Results for crystals of three elements: formation energy, mean nearest-neighbour distance and density

In VASP, we ran PBEsol calculations on 14 crystals of three elements. The table holds the resulting formation energy, mean nearest-neighbour distance and density. The column with the mean atomic mass was not calculated in the simulations but taken from the formula of each crystal.

| crystal | formation energy (eV/atom) | mean nearest-neighbour distance (Å) | density (g/cm³) | mean atomic mass (u) |
|---|---|---|---|---|
| InAu4P (F-43m) | 0.23 | 2.8735 | 13.64 | 156 |
| NiCu3Pt (P3m1) | 0.18 | 2.3961 | 11.22 | 89 |
| HfNb6N7 (R-3m) | -1.32 | 2.1930 | 9.33 | 60 |
| Mn2Fe3Ni7 (Fmmm) | -0.01 | 2.4637 | 8.78 | 57 |
| Pb8Se5S3 (Pm) | -0.54 | 2.9687 | 8.13 | 134 |
| Ta3V7Si6 (P-62m) | -0.63 | 2.4792 | 8.10 | 67 |
| Li3MgTl4 (P-4m2) | -0.13 | 3.0524 | 7.94 | 108 |
| TiTaAl2 (Amm2) | -0.32 | 2.7955 | 7.30 | 71 |
| Ru3OsP8 (C2/m) | -0.67 | 2.2715 | 7.14 | 62 |
| VCr7N8 (P3m1) | -0.82 | 1.9815 | 6.90 | 33 |
| ZnSnO2 (I4_1/amd) | -1.05 | 2.0746 | 6.82 | 54 |
| Zr3HfSe8 (I-42m) | -1.09 | 2.6344 | 6.42 | 90 |
| CrMoO6 (P4/n) | -1.75 | 1.7071 | 3.89 | 30 |
| KFeF3 (cubic perovskite) | -2.28 | 2.2115 | 3.70 | 30 |

The formation energy ranges from -2.28 eV/atom for KFeF3 to 0.23 eV/atom for InAu4P. If you compare the density and the formation energy column, you will see that a higher density mostly goes with a higher formation energy. One exception is HfNb6N7, whose density of 9.33 g/cm³ is higher than the 7.30 g/cm³ of TiTaAl2, whilst its formation energy, -1.32 eV/atom, is lower than -0.32 eV/atom.